### Crystals that contain oxygen: density and volume per atom

Calculated data: density and volume per atom of 16 crystals that contain oxygen. Method: PBE. Program: CP2K. The mean atomic mass is given for reference. It follows directly from the formula.

| crystal | structure | mean atomic mass (u) | density (g/cm³) | volume per atom (Å³) |
|---|---|---|---|---|
| HfCd2SiO6 | Cm | 53 | 7.665 | 11.425 |
| KNbO3 | Amm2 | 36 | 4.420 | 13.526 |
| TaZnSbO6 | F-43m | 52 | 6.298 | 13.595 |
| TaNbO5 | P2_1/m | 51 | 5.990 | 14.014 |
| SrTaSbO6 | F-43m | 54 | 6.366 | 14.096 |
| HfWO5 | C2/m | 63 | 7.405 | 14.170 |
| Sr2ZrSnO6 | P4/m | 48 | 5.615 | 14.231 |
| SrZrHfPbO6 | I-4 | 66 | 7.699 | 14.246 |
| BaSr2Hf3O9 | P4/mmm | 66 | 7.682 | 14.296 |
| Ge2N2O | Cmc2_1 | 38 | 4.370 | 14.386 |
| ZrHfSO | P3m1 | 79 | 8.886 | 14.846 |
| ReWMoO9 | P2/m | 51 | 5.623 | 15.012 |
| TiSi2CO8 | P3 | 20 | 2.167 | 15.587 |
| WGeO5 | I4mm | 48 | 4.857 | 16.431 |
| Ta2O5 | Pbam | 63 | 6.027 | 17.394 |
| AuSbO2 | R-3m | 88 | 8.000 | 18.201 |

A higher mean atomic mass mostly goes with a higher density in this table. Compare Ta2O5 with HfCd2SiO6. Ta2O5 has the higher mean atomic mass (63 u against 53 u), but its density is lower (6.027 g/cm³ against 7.665 g/cm³). Ta2O5: heavier atoms than HfCd2SiO6, yet less dense. Cause: volume per atom 17.394 Å³ against 11.425 Å³. The highest density is that of ZrHfSO, at 8.886 g/cm³. The lowest density is that of TiSi2CO8, at 2.167 g/cm³. Split the table by whether the crystals contain hafnium. The 5 that do have a mean density of 7.867 g/cm³. The others average 5.430 g/cm³.